Here you will find 12 films that contain selenium, each with its minimum direct gap and electron affinity. None of these values are measured. They come from r2SCAN+D3(BJ) calculations run in the unnamed code.

| crystal | crystal structure | film | minimum direct gap (eV) | electron affinity (eV) |
|---|---|---|---|---|
| Ag2HgGeSe4(100) | I-42m | 14.7 Å | 0.80 | 5.3 |
| Ag2SeO4(001) | Fddd | 9.4 Å | 1.25 | 5.3 |
| Ag2SnSeS2(100) | Cmc2_1 | 18.3 Å | 0.92 | 4.6 |
| Si5Se2O8(10-10) | – | 7 Å, Se at the surface | 1.86 | 4.5 |
| ZnCd2Se2S(100) | I-4m2 | 6.3 Å | 1.99 | 3.8 |
| SrAgBiSe3(010) | P2_1/m | 8.4 Å | 1.68 | 3.8 |
| Sc4Se2SO3(100) | C2 | 4.4 Å | 2.15 | 3.5 |
| Zn4CdTe4Se(100) | Imm2 | 8.6 Å | 2.20 | 3.4 |
| NaAuSe(11-20) | P6_3/mmc | 8.8 Å | 2.44 | 3.1 |
| BaSe2(010) | C2/c | 7.2 Å | 1.05 | 2.9 |
| Zn2BeTeSe2(11-20) | P3m1 | 4.0 Å | 3.17 | 2.8 |
| Sr5TeSe4(001) | I4/m | 12.6 Å | 2.58 | 2.2 |

The electron affinity and the minimum direct gap mostly move in opposite directions: a larger electron affinity usually comes with a smaller minimum direct gap. Compare ZnCd2Se2S(100) with BaSe2(010). Although ZnCd2Se2S(100) has the larger electron affinity (3.8 eV, against 2.9 eV), its minimum direct gap of 1.99 eV is larger than the 1.05 eV of BaSe2(010). The 3 crystals that contain tellurium have a mean minimum direct gap of 2.65 eV. The others have a mean of 1.57 eV. Zn2BeTeSe2(11-20) has the largest minimum direct gap in the table, at 3.17 eV. The smallest minimum direct gap belongs to Ag2HgGeSe4(100), at 0.80 eV.